# Worked example: band gaps of crystals that contain arsenic

We look at 17 crystals that contain arsenic. The table gives their band gaps. The values were calculated in GPAW with revPBE+D3(BJ). The structures used here come from an earlier relaxation with PBE. The mean atomic mass does not come from the calculations. It is found from the formula alone.

```
crystal,structure,band gap (eV),mean atomic mass (u)
Al2B2AsP3,Amm2,0.47,30.43
Al2GaAs2P,P3m1,1.22,50.75
Ga4AsP3,Amm2,1.23,55.84
Al2In2AsP3,Amm2,1.32,56.43
Al4SbAs3,P-43m,0.78,56.81
Ga2AsN,R3m,0.00,57.09
Al2SbAs,P-4m2,0.75,62.66
GaIn3AsP3,Pm,0.19,72.75
AlGa4Sb2As2P,Cm,0.29,73.02
MgSnAs2,I-42d,0.48,73.21
In4AsP3,Amm2,0.23,78.39
Ga2In4As4PN,C222,0.00,78.62
Ga2SbAs,Ima2,0.00,84.03
Ga2SbAs,P-4m2,0.00,84.03
Ga2SbAs,R3m,0.00,84.03
Ga2In2Sb2AsP,P1,0.00,89.81
Sr2Ag2PbAs,P-6m2,0.00,112.18
```

As a rule, the band gap is smaller in the crystals whose mean atomic mass is higher. The rule is not strict. Not every pair follows the trend. Take In4AsP3 and Ga2AsN, with a mean atomic mass of 78.39 u and 57.09 u. The band gap values are 0.23 eV and 0.00 eV. So the band gap of In4AsP3 is larger, against the trend. A similar mean atomic mass does not mean a similar band gap. Al4SbAs3 and Ga2AsN show this. Their mean atomic mass values are 56.81 u and 57.09 u. Their band gap values are 0.78 eV and 0.00 eV. On average, the band gap is 0.81 eV for the crystals that contain aluminium, of which there are 6. It is 0.19 eV for the rest.